### Computed volume per atom and Fermi velocity for crystals of two elements

Each row is one of 13 crystals of two elements, with its volume per atom and Fermi velocity as calculated with HSE06 in VASP.

| crystal | structure | volume per atom (Å³) | mean Fermi velocity (×10⁵ m/s) |
|---|---|---|---|
| HgTe | rock salt | 27.998 | 8.921 |
| TaSn | zinc blende | 30.925 | 4.936 |
| YO | rock salt | 13.597 | 10.191 |
| GeSn2 | fluorite | 27.718 | 10.718 |
| TaC | zinc blende | 13.826 | 9.045 |
| Ni2Si | antifluorite | 12.032 | 6.736 |
| InSb | R-3m | 27.862 | 11.684 |
| Al3W | I4/mmm | 14.905 | 5.781 |
| HfBe2 | P6/mmm | 12.989 | 7.047 |
| Pt2Si | antifluorite | 15.298 | 6.515 |
| ScSe | rock salt | 20.103 | 8.727 |
| TiAl3 | I4/mmm | 15.624 | 7.139 |
| MgB2 | P6/mmm | 9.510 | 10.365 |

Knowing the Fermi velocity of one of these crystals wouldn't let us guess its volume per atom with any confidence. Nothing in the table has a volume per atom above that of TaSn, 30.925 Å³, or below that of MgB2, 9.510 Å³.